# A table of minimum direct gaps for crystals of space group Pbcn

The table lists the calculated minimum direct gaps of 8 crystals of space group Pbcn, obtained at the HSE06@PBE level with GPAW. The structures used here had first been relaxed with r2SCAN. No calculation was needed for the mean atomic mass, which followed from each formula.

```
crystal  mean atomic mass (u)  minimum direct gap (eV)
ZrO2                       41                      6.3
ZnF2                       34                      6.2
Y2O3                       45                      6.2
La2O3                      65                      5.8
NbAlO4                     31                      4.8
CdCl2                      61                      3.8
GeO2                       35                      3.8
In2O3                      56                      2.4
```

Among these crystals, ZrO2 had the largest minimum direct gap, at 6.3 eV, and In2O3 the smallest, at 2.4 eV. There was no obvious pattern connecting the mean atomic mass to the minimum direct gap in this set.